Table of crystals of three elements with volume per atom and density

What follows is a table of 13 crystals of three elements. The volume per atom and density in it were calculated at the PET-MAD-S 1.6+D3(BJ) level with UPET 0.3.1. Unlike the other columns, the mean atomic mass is simply worked out from the formula.

| crystal | volume per atom (Å³) | density (g/cm³) | mean atomic mass (u) |
|---|---|---|---|
| WMoS4 (C2/m) | 17.87 | 6.3 | 68.01 |
| HfSeS (Cm) | 23.92 | 6.7 | 96.51 |
| In3Se2S (Cm) | 28.31 | 5.2 | 89.08 |
| PbZrO3 (Amm2) | 14.50 | 7.9 | 69.28 |
| Sb4Te5Se (Cm) | 32.89 | 6.1 | 120.40 |
| Al5AsP4 (I-4) | 20.68 | 2.7 | 33.37 |
| Ga2SeS (P6_3mc) | 22.86 | 4.5 | 62.62 |
| LiAgF4 (P2_1/c) | 12.66 | 4.2 | 31.80 |
| CaGa2P2 (P6_3/mmc) | 20.57 | 3.9 | 48.29 |
| YSc4N5 (I4/m) | 11.83 | 4.8 | 33.88 |
| NaBrF (I4/mmm) | 18.81 | 3.6 | 40.63 |
| LiGaO2 (P6_3/mmc) | 10.62 | 4.2 | 27.17 |
| Ga5SbAs4 (R3m) | 23.61 | 5.4 | 77.01 |

Density and mean atomic mass broadly move in the same direction in this set: a higher density tends to come with a higher mean atomic mass. WMoS4 and In3Se2S go against the trend. The density is higher for WMoS4 (6.3 g/cm³ versus 5.2 g/cm³), but the mean atomic mass of WMoS4 (68.01 u) is lower than that of In3Se2S (89.08 u). Compared with WMoS4, the crystal In3Se2S has heavier atoms but also more volume per atom, 28.31 Å³ against 17.87 Å³. Since density is mean atomic mass over volume per atom, the larger volume makes In3Se2S the less dense one. We see the same kind of exception with PbZrO3 and Sb4Te5Se. Although the density of PbZrO3 is higher (7.9 g/cm³ against 6.1 g/cm³), its mean atomic mass is lower: 69.28 u for PbZrO3 versus 120.40 u for Sb4Te5Se. Although Sb4Te5Se has the heavier atoms, it is less dense than PbZrO3, because its volume per atom is 32.89 Å³ compared with 14.50 Å³. Density is mass over volume, and here the volume wins. The density ranges from 2.7 g/cm³ for Al5AsP4 up to 7.9 g/cm³ for PbZrO3.